Here 7 crystals that contain lanthanum are set side by side by their mean nearest-neighbour distance, density and formation energy. Every value was computed with PBEsol using VASP 6.6.1.

| crystal | mean nearest-neighbour distance (Å) | density (g/cm³) | formation energy (eV/atom) |
|---|---|---|---|
| LaRhSb (P-62m) | 2.90 | 9.02 | -0.974 |
| La5Bi3 (P6_3/mcm) | 3.27 | 8.33 | -0.861 |
| La2HfCoO6 (P4/mmm) | 2.08 | 8.20 | -2.944 |
| La3Cd2Hg (P-3m1) | 3.31 | 8.15 | -0.394 |
| NaLaZrHfO6 (Cm) | 2.13 | 6.64 | -3.327 |
| La3ScN (Pm-3m) | 2.75 | 6.00 | -0.543 |
| KLaO2 (P6_3/mmc) | 2.44 | 4.01 | -2.517 |

The mean nearest-neighbour distance spans a range from 2.08 Å for La2HfCoO6 up to 3.31 Å for La3Cd2Hg. Broadly speaking, a larger mean nearest-neighbour distance goes hand in hand with a higher formation energy in this table. Not every crystal follows suit. Although LaRhSb exceeds La3ScN in mean nearest-neighbour distance, with 2.90 Å against 2.75 Å, its formation energy of -0.974 eV/atom is lower than that of La3ScN, which is -0.543 eV/atom.